# Calculated lattice parameter a and density for crystals with the zinc-blende structure

Calculations with PET-OMAD-S in UPET 0.3.1 give the lattice parameter a and density of the 14 crystals with the zinc-blende structure shown in the table.

```
crystal  a (Å)  density (g/cm³)
ScTe     6.423              4.3
TaGe     5.775              8.7
TiGe     5.768              4.2
PbS      6.529              5.7
LaAs     6.734              4.7
SnTe     7.079              4.6
CsCl     7.688              2.5
NbC      4.803              6.3
GaSi     5.576              3.7
TiSb     6.170              4.8
PbTe     7.196              6.0
KC       6.430              1.3
CuCl     5.287              4.4
NaS      6.236              1.5
```

Plotting the density against the lattice parameter a for these entries gives no recognizable trend. The lattice parameter a is largest for CsCl and smallest for NbC, at 7.688 Å and 4.803 Å respectively.